Listed here are 10 carbon vacancies together with their outward shift of the neighbours and maximum shift of a host atom. The calculations used PET-MAD-S 1.6 as implemented in UPET 0.3.1.

| crystal | crystal structure | defect | mean outward shift of neighbours (Å) | max. shift of a host atom (Å) |
|---|---|---|---|---|
| ScZr2C3 | I4/mmm | C vacancy (next to 4 Sc and 2 Zr), cell of 29 atoms | 0.2 | 0.19 |
| WSiC2 | R3m | C vacancy (3-fold site), cell of 27 atoms | -0.1 | 0.35 |
| V2C | CdI2 type | C vacancy, cell of 26 atoms | 0.1 | 0.06 |
| Si3Pb2C5 | C2 | C vacancy (site 3 of 3), cell of 29 atoms | 0.3 | 0.27 |
| TaC | P3m1 | C vacancy (site 1 of 5), cell of 29 atoms | -0.2 | 0.17 |
| Ti3CN2 | Immm | C vacancy, cell of 29 atoms | 0.1 | 0.09 |
| LiB2C4 | Amm2 | C vacancy (site 1 of 3), cell of 27 atoms | 0.2 | 0.28 |
| ZrHfAl4C5 | R3m | C vacancy (site 1 of 5), cell of 32 atoms | 0.1 | 0.11 |
| TiSiC2 | P3m1 | C vacancy (next to 4 Ti), +2% biaxial strain in the (0001) plane, cell of 31 atoms | 0.0 | 0.05 |
| Si2GeSnC2 | P3m1 | C vacancy (next to 3 Si and 1 Sn), cell of 23 atoms | -0.1 | 0.59 |

The maximum shift of a host atom is largest for the C vacancy in Si2GeSnC2 and smallest for the C vacancy in TiSiC2, at 0.59 Å and 0.05 Å respectively. The maximum shift of a host atom and the outward shift of the neighbours of these crystals vary independently, as far as the table shows. Averaged over the 4 crystals that contain silicon, the maximum shift of a host atom is 0.32 Å. The remaining crystals average 0.15 Å.